# Bismuth-doped crystals: change in volume per atom and distance to the site's neighbours

For 7 bismuth-doped crystals, the change in volume per atom and distance to the site's neighbours were calculated with SevenNet-l3i5+D3(BJ) using SevenNet. The results are collected in the following table.

| crystal | crystal structure | defect | change in volume (%) | mean distance to neighbours (Å) |
|---|---|---|---|---|
| ZrGe3O8 | Immm | Bi-doped, cell of 24 atoms | 6.4 | 2.167 |
| SnSe2 | CdI2 type | Bi-doped, cell of 27 atoms | −1.0 | 2.881 |
| Sn2Sb2Te5 | Cm | Bi-doped, cell of 36 atoms | −0.6 | 3.200 |
| SrSiO3 | cubic perovskite | Bi-doped, cell of 40 atoms | 0.4 | 2.560 |
| MoSnS4 | P-6m2 | Bi-doped, cell of 24 atoms | 2.0 | 2.644 |
| ZrHfSe2S2 | P-3m1 | Bi-doped, cell of 24 atoms | 2.2 | 2.716 |
| Ba2TiSnO6 | Fm-3m | Bi-doped, cell of 40 atoms | 4.0 | 2.138 |

The change in volume per atom ranges from −1.0 % for Bi-doped SnSe2 to 6.4 % for Bi-doped ZrGe3O8. Crystals with a larger change in volume per atom tend to have a smaller distance to the site's neighbours, although the relation is not strict.

A counterexample is provided by Bi-doped ZrHfSe2S2 and Bi-doped SrSiO3. The former has the larger change in volume per atom, 2.2 % as opposed to 0.4 %, but the larger distance to the site's neighbours, 2.716 Å as opposed to 2.560 Å. For the rest of the table the mean change in volume per atom is 0.7 %, whereas for the 3 crystals that contain oxygen it is 3.6 %.